**A comparison of ionisation energy and band gap for films with (010) faces**

For this report, the ionisation energy and band gap of 9 films with (010) faces were calculated with PBE+D3 using SIESTA 5.4.2, and the results are collected in the following table. All calculations were done on structures that had previously been relaxed with PBE.

```
crystal           crystal structure    film  ionisation energy (eV)  band gap (eV)
Mg4CdO5(010)                   Immm   4.4 Å                    5.00            2.2
Ca2PbO4(010)                   Pbam   9.9 Å                    5.01            1.6
Cs2BrCl(010)                   C2/m   5.1 Å                    5.22            4.7
AlGaInAs3(010)                   Cm   4.2 Å                    5.26            1.9
Au2S3(010)                     Fdd2   7.2 Å                    5.26            0.4
Zn2Cd3TeSe4(010)                 Cm   6.5 Å                    5.49            1.8
Al2AsP(010)                      Cm   4.0 Å                    5.66            2.1
ZnCdHgS3(010)                    Cm   4.1 Å                    5.77            2.2
AlInO3(010)                      Cc  12.3 Å                    6.45            2.0
```

In this table, the ionisation energy and the band gap do not seem to be related in any clear way.